# Calculated minimum direct gap and ionisation energy for sheets that contain chlorine

Calculations with r2SCAN+rVV10 in VASP give the minimum direct gap and ionisation energy shown here. The set holds 7 sheets that contain chlorine.

| crystal | form | minimum direct gap (eV) | ionisation energy (eV) |
|---|---|---|---|
| Sc2CCl2 | 2 layers | 1.4 | 6.1 |
| Mg3ICl5 | 2 layers | 5.6 | 7.5 |
| GaTeCl | single layer | 2.9 | 6.8 |
| ScTeCl | single layer | 2.4 | 7.3 |
| CdCl2 | 3 layers | 4.3 | 8.3 |
| ZrNCl | 2 layers | 2.4 | 6.9 |
| Bi2BrClO2 | single layer | 3.6 | 7.6 |

Minimum direct gap spans from 1.4 eV for Sc2CCl2 to 5.6 eV for Mg3ICl5. So Mg3ICl5 has the largest minimum direct gap and Sc2CCl2 the smallest minimum direct gap. Ionisation energy and minimum direct gap tend to move together. Where the ionisation energy is higher, the minimum direct gap is mostly larger. One exception is ScTeCl compared with GaTeCl. The ionisation energy of ScTeCl is higher (7.3 eV against 6.8 eV). Its minimum direct gap, 2.4 eV, is still smaller than the 2.9 eV of GaTeCl.